Given below are mean nearest-neighbour distance and surface energy of 11 films that contain selenium, as calculated with Stillinger-Weber using LAMMPS 22 Jul 2025.

```
crystal            crystal structure    film  mean nearest-neighbour distance (Å)  surface energy (J/m²)
Cd5SeS4(100)                    Imm2   8.3 Å                                 2.54                  0.886
HgSe(110)                zinc blende   8.8 Å                                 2.63                  0.532
ZnCdSe2(11-20)                   R3m   8.4 Å                                 2.49                  0.831
ZnSe(110)                zinc blende   6.0 Å                                 2.46                  0.950
CdHg2Se2S(100)                Cmc2_1  19.2 Å                                 2.57                  0.547
Zn2SeS(100)                   Pmn2_1   7.8 Å                                 2.38                  1.044
Cd4HgTe4Se(010)                 Imm2  11.4 Å                                 2.74                  0.600
Zn5TeSe2S2(11-20)                R3m   8.1 Å                                 2.41                  0.896
ZnCd3Te2Se2(010)                  Cm  11.1 Å                                 2.60                  0.659
Zn5Te2Se3(100)                  Imm2   8.2 Å                                 2.50                  0.823
ZnCdSeS(11-20)                  P3m1   8.1 Å                                 2.42                  0.927
```

A larger mean nearest-neighbour distance mostly goes with a lower surface energy here. Compare ZnSe(110) (mean nearest-neighbour distance 2.46 Å, surface energy 0.950 J/m²) with Zn5TeSe2S2(11-20) (mean nearest-neighbour distance 2.41 Å, surface energy 0.896 J/m²). ZnSe(110) has the larger mean nearest-neighbour distance, yet the higher surface energy. At 2.74 Å, the mean nearest-neighbour distance of Cd4HgTe4Se(010) is the largest in the table. The smallest is that of Zn2SeS(100), at 2.38 Å.